**Results for crystals that contain lutetium, volume per atom, density and formation energy**

Below are the volume per atom, density and formation energy for 8 crystals that contain lutetium, calculated with SevenNet-l3i5 as implemented in SevenNet. The mean atomic mass is included for reference and follows from the formula, not from any calculation.

| crystal | structure | mean atomic mass (u) | volume per atom (Å³) | density (g/cm³) | formation energy (eV/atom) |
|---|---|---|---|---|---|
| La2LuAlO6 | P4/mmm | 58 | 13.105 | 7.295 | -3.21 |
| LuTaO4 | Cmc2_1 | 70 | 13.400 | 8.673 | -3.20 |
| LaLuTi2O6 | I-42m | 51 | 11.882 | 7.066 | -3.15 |
| LuTa2InO8 | P2 | 65 | 12.619 | 8.550 | -2.82 |
| LaLuIn2O6 | I-42m | 64 | 13.741 | 7.728 | -2.32 |
| CsRbLu2Se4 | P1 | 111 | 30.994 | 5.921 | -1.71 |
| Lu3In2P5 | C2/m | 91 | 21.208 | 7.120 | -0.90 |
| Lu4Zn2CuIr | R-3m | 136 | 20.161 | 11.185 | -0.52 |

There is a general tendency for the formation energy to be higher where the mean atomic mass is higher, with some exceptions. One pair that goes against the trend is LuTaO4 and LaLuIn2O6. The mean atomic mass is 70 u for LuTaO4 and 64 u for LaLuIn2O6, while the formation energy is -3.20 eV/atom and -2.32 eV/atom, so the formation energy of LuTaO4 is lower despite its higher mean atomic mass.